The band gap, density and volume per atom of 7 crystals of space group P-3m1 are given in the table. All of them were obtained from calculations with rSCAN in VASP.

<table>
<tr><th>crystal</th><th>band gap (eV)</th><th>density (g/cm³)</th><th>volume per atom (Å³)</th></tr>
<tr><td>Sc2InN3</td><td>1.394</td><td>5.8</td><td>11.8</td></tr>
<tr><td>HfTa</td><td>0.000</td><td>14.8</td><td>20.1</td></tr>
<tr><td>CuAu2Pt3Sn6</td><td>0.000</td><td>11.7</td><td>20.8</td></tr>
<tr><td>Sc2GaN3</td><td>1.168</td><td>5.2</td><td>10.7</td></tr>
<tr><td>Sc2AlN3</td><td>0.744</td><td>4.3</td><td>10.3</td></tr>
<tr><td>WMoC2</td><td>0.000</td><td>12.0</td><td>10.5</td></tr>
<tr><td>Lu2MgC2</td><td>0.000</td><td>8.8</td><td>15.0</td></tr>
</table>

On the whole, the band gap goes down as the density goes up: where the density is higher, the band gap is mostly smaller. An example that does not fit is Sc2InN3, whose density of 5.8 g/cm³ is higher than the 4.3 g/cm³ of Sc2AlN3, while its band gap, at 1.394 eV, is larger than the 0.744 eV of Sc2AlN3. Of the crystals in the table, HfTa has the highest density (14.8 g/cm³) and Sc2AlN3 the lowest density (4.3 g/cm³). Look at Sc2AlN3 4.3 g/cm³, Sc2GaN3 5.2 g/cm³, Sc2InN3 5.8 g/cm³, where just one element goes down the periodic table within its group. The density increases throughout. If you separate out the 3 crystals that contain scandium, their mean density is 5.1 g/cm³, compared with 11.8 g/cm³ for the rest.